## Mean nearest-neighbour distance, minimum direct gap, surface energy and electron affinity of films with (001) faces that contain oxygen

Below are the mean nearest-neighbour distance, minimum direct gap, surface energy and electron affinity for 10 films with (001) faces that contain oxygen, calculated with r2SCAN as implemented in VASP 6.6.1.

| crystal | crystal structure | film | mean nearest-neighbour distance (Å) | minimum direct gap (eV) | surface energy (J/m²) | electron affinity (eV) |
|---|---|---|---|---|---|---|
| In2O3(001) | C2/m | 6.6 Å | 2.149 | 1.55 | 0.9 | 5.445 |
| PbO2(001) | rutile | 3.4 Å | 2.081 | 1.53 | 0.9 | 6.703 |
| TiO2(001) | rutile | 7.4 Å | 1.872 | 2.03 | 1.9 | 4.017 |
| CaSO4(001) | Cmcm | 14.0 Å | 1.617 | 6.98 | 0.4 | 1.090 |
| HfO2(001) | P4_2/mnm | 4.8 Å | 1.985 | 3.09 | 2.6 | 1.862 |
| ZrO2(001) | P4_2/mnm | 8.1 Å | 2.013 | 3.55 | 2.1 | 1.866 |
| CaMoO4(001) | I4_1/a | 8.5 Å | 1.877 | 3.76 | 0.6 | 3.990 |
| Al4GeO8(001) | C2/m | 15.2 Å | 1.783 | 2.78 | 1.7 | 4.096 |
| ScTaO4(001) | P2_1 | 5.1 Å | 1.970 | 3.85 | 1.9 | 1.107 |
| SiGeO4(001) | C2 | 6.3 Å | 1.621 | 3.58 | 1.4 | 4.785 |

The minimum direct gap spans from 1.53 eV for PbO2(001) up to 6.98 eV for CaSO4(001). The minimum direct gap and the electron affinity broadly run against each other here: where the first is larger, the second is usually smaller. One pair that goes against the trend is CaMoO4(001) and HfO2(001). The minimum direct gap is 3.76 eV for CaMoO4(001) and 3.09 eV for HfO2(001), while the electron affinity is 3.990 eV and 1.862 eV, so the electron affinity of CaMoO4(001) is larger despite its larger minimum direct gap. ZrO2(001) and SiGeO4(001) are close in minimum direct gap (3.55 eV compared with 3.58 eV) while their electron affinity values, 1.866 eV and 4.785 eV, are well apart.